# Results for crystals that contain germanium: longitudinal speed of sound and volume per atom

Using UPET 0.3.1 at the PET-OMat-S+D3(BJ) level, I obtained the longitudinal speed of sound and volume per atom of 10 crystals that contain germanium, as listed below.

| crystal | structure | longitudinal speed of sound (km/s) | volume per atom (Å³) |
|---|---|---|---|
| Cd2GeSnP4 | Aem2 | 4.730 | 23.80 |
| Cs2GePbI6 | Fm-3m | 2.616 | 45.42 |
| Mg2Ge2SbAs3 | C2 | 4.368 | 26.06 |
| Cd2Ge2AsP3 | C2 | 4.782 | 22.95 |
| MgGeAs2 | Pna2_1 | 4.644 | 24.65 |
| GeSnO4 | Cmmm | 7.082 | 10.98 |
| Ge3N4 | I-43d | 7.447 | 11.43 |
| Ru4SiGe3 | R3 | 5.568 | 13.81 |
| Si2Ge3SnN8 | Pm | 7.182 | 12.38 |
| MgCu2GeTe4 | I-42m | 3.692 | 27.83 |

In most cases, the crystal with the larger volume per atom has the lower longitudinal speed of sound. One counterexample is Ge3N4 compared with GeSnO4. Its volume per atom is larger (11.43 Å³ versus 10.98 Å³), while its longitudinal speed of sound is higher (7.447 km/s versus 7.082 km/s).